### Table of distance to the site's neighbours, maximum gap near the Fermi level and change in volume per atom for silicon-doped crystals

The following table covers 10 silicon-doped crystals. Their distance to the site's neighbours, maximum gap near the Fermi level and change in volume per atom are not measured values but results of r2SCAN calculations that I carried out with VASP.

```
crystal    crystal structure                      defect  mean distance to neighbours (Å)  max. gap near the Fermi level (eV)  change in volume (%)
AlAgAs2P2                 C2  Si-doped, cell of 24 atoms                            2.382                               1.117                -0.357
Al2AsP                 P-4m2  Si-doped, cell of 32 atoms                            2.448                               1.236                 0.186
Al3BAs2P2               P3m1  Si-doped, cell of 32 atoms                            2.262                               0.653                 2.481
AlIn3P4                P-43m  Si-doped, cell of 32 atoms                            2.309                               1.539                -0.081
ZrHf3O8                I-42m  Si-doped, cell of 24 atoms                            1.677                               4.510                -1.175
RbMgBO3             P6_3/mmc  Si-doped, cell of 36 atoms                            1.641                               2.146                 3.729
AlBPN                   P3m1  Si-doped, cell of 36 atoms                            1.778                               1.514                 2.259
AlGaSbAs                 R3m  Si-doped, cell of 28 atoms                            2.405                               0.666                -2.096
Ga3AlN4                P-43m  Si-doped, cell of 32 atoms                            1.780                               2.771                -0.069
InAlSb2                  R3m  Si-doped, cell of 28 atoms                            2.512                               0.944                -2.012
```

Among these crystals, the distance to the site's neighbours reaches its maximum of 2.512 Å for Si-doped InAlSb2 and its minimum of 1.641 Å for Si-doped RbMgBO3. Crystals with a larger maximum gap near the Fermi level mostly have a smaller distance to the site's neighbours. The tendency does not hold for Si-doped Al2AsP and Si-doped Al3BAs2P2. The maximum gap near the Fermi level is 1.236 eV for Si-doped Al2AsP and 0.653 eV for Si-doped Al3BAs2P2, so it is larger for Si-doped Al2AsP, whereas the distance to the site's neighbours of Si-doped Al2AsP (2.448 Å) is larger than that of Si-doped Al3BAs2P2 (2.262 Å). Si-doped AlIn3P4 and Si-doped AlBPN are almost alike in maximum gap near the Fermi level, at 1.539 eV and 1.514 eV, while their distance to the site's neighbours differs clearly, being 2.309 Å for Si-doped AlIn3P4 and 1.778 Å for Si-doped AlBPN. Averaged over the 4 crystals that contain arsenic, the distance to the site's neighbours is 2.374 Å. For the rest of the table, the mean is 1.950 Å.